Calculated values of surface energy and work function are given below for 7 films that contain zirconium. All were obtained with LDA using CP2K.

```
crystal        crystal structure    film  surface energy (J/m²)  work function (eV)
ZrTiSi2(100)              Pmn2_1   3.7 Å                    2.3                4.27
ZrH(101)                P4_2/mmc  10.8 Å                    1.8                4.36
ZrCo2Si2(100)             I4/mmm   3.7 Å                    2.8                4.86
ZrGe(010)                   Pnma   7.9 Å                    1.9                3.79
ZrSiGe(110)                 F222   4.4 Å                    1.7                4.06
ZrAl3(100)                I4/mmm   4.0 Å                    1.9                4.12
ZrB12(001)                 Fm-3m   3.7 Å                    4.1                6.21
```

Among the crystals listed, ZrB12(001) has the highest surface energy, at 4.1 J/m², and ZrSiGe(110) the lowest, at 1.7 J/m². Where the work function is larger, the surface energy is, as a rule, higher too. Against this trend, the surface energy of ZrH(101) (1.8 J/m²) is lower than that of ZrGe(010) (1.9 J/m²), even though the work function of ZrH(101) (4.36 eV) is larger than that of ZrGe(010) (3.79 eV).